**Crystals that contain chlorine: calculated mean nearest-neighbour distance and formation energy**

For this exercise we take 10 crystals that contain chlorine and tabulate their mean nearest-neighbour distance and formation energy, values that were calculated with PET-OMat-S+D3(BJ) using UPET. Note that the column for the mean atomic mass comes from the formula alone and not from the calculations.

| crystal | mean nearest-neighbour distance (Å) | formation energy (eV/atom) | mean atomic mass (u) |
|---|---|---|---|
| NaCl (P6_3/mmc) | 2.7039 | -2.01 | 29 |
| Sr3PCl3 (Pm-3m) | 2.9920 | -2.25 | 57 |
| ScGaCl6 (R3) | 2.4032 | -1.88 | 41 |
| Cs2Ca2BrCl5 (I4/mmm) | 2.9365 | -2.53 | 60 |
| NiBrCl (R3m) | 2.4396 | -0.75 | 58 |
| Cd3Br4Cl2 (P-1) | 2.7219 | -1.19 | 81 |
| NaCl (zinc blende) | 2.6599 | -1.95 | 29 |
| PtH12C12N2Cl4 (P-1) | 1.2999 | -0.25 | 17 |
| K2Ag4IBrCl4 (Pm) | 2.7064 | -1.05 | 72 |
| YCl3 (P6_3/m) | 2.7747 | -2.60 | 49 |

The mean nearest-neighbour distance ranges from 1.2999 Å for PtH12C12N2Cl4 up to 2.9920 Å for Sr3PCl3. There is a general tendency for the formation energy to be lower in crystals whose mean nearest-neighbour distance is larger, even if not every pair follows it. Sr3PCl3 and YCl3 go against this tendency. Sr3PCl3 has the larger mean nearest-neighbour distance (2.9920 Å against 2.7747 Å), yet its formation energy is higher: -2.25 eV/atom against -2.60 eV/atom. Likewise, Cd3Br4Cl2 has a larger mean nearest-neighbour distance than NaCl (P6_3/mmc) (2.7219 Å versus 2.7039 Å), but its formation energy is higher, with -1.19 eV/atom for Cd3Br4Cl2 compared with -2.01 eV/atom for NaCl (P6_3/mmc). A similar mean nearest-neighbour distance does not guarantee a similar formation energy. For NaCl (P6_3/mmc) and K2Ag4IBrCl4 the mean nearest-neighbour distance is 2.7039 Å and 2.7064 Å, but the formation energy is -2.01 eV/atom and -1.05 eV/atom.